# Volume per atom and formation energy of crystals of space group P6_3/mmc

Listed below are 12 crystals of space group P6_3/mmc with their volume per atom and formation energy, each worked out in the unnamed plane-wave code with PBEsol.

```
crystal	volume per atom (Å³)	formation energy (eV/atom)
TaPbS2	21.19	-0.957
V2GaC	11.59	-0.602
YAl3	19.17	-0.456
ZnWN2	9.74	-0.409
RbTlTe2	36.34	-0.360
MnPtGe	14.45	-0.271
Mn3Si	10.93	-0.263
MgAg3	16.97	-0.168
MnRuGe	13.18	-0.138
Ag3Au	16.75	-0.034
ZrCr2	14.61	-0.020
Ag2SiPb	21.53	0.533
```

The formation energy ranges from −0.957 eV/atom for TaPbS2 up to 0.533 eV/atom for Ag2SiPb. Sorting by volume per atom leaves the formation energy scattered without a clear pattern.